Crystals that contain germanium: elastic constant C44, density and volume per atom

The following table contains calculated values of elastic constant C44, density and volume per atom for 6 crystals that contain germanium. The calculations were carried out in the unnamed plane-wave code with r2SCAN+D3(BJ)-ATM.

| crystal | structure | C44 (GPa) | density (g/cm³) | volume per atom (Å³) |
|---|---|---|---|---|
| GeO2 | rutile | 160 | 6.26 | 9.259 |
| LaTaGe2O8 | I-4m2 | 57 | 6.51 | 12.601 |
| LaTaSiGeO8 | I-4m2 | 70 | 6.26 | 12.126 |
| Ge3Sn3N8 | R-3m | 128 | 7.11 | 11.445 |
| GeSeS | P3m1 | 9 | 4.73 | 21.505 |
| SiGeO4 | P-42_1m | 201 | 5.37 | 8.485 |

The highest elastic constant C44 in the table is found for SiGeO4 (201 GPa), and the lowest elastic constant C44 for GeSeS (9 GPa). The order of the crystals by elastic constant C44 is the exact reverse of their order by volume per atom, with no exception.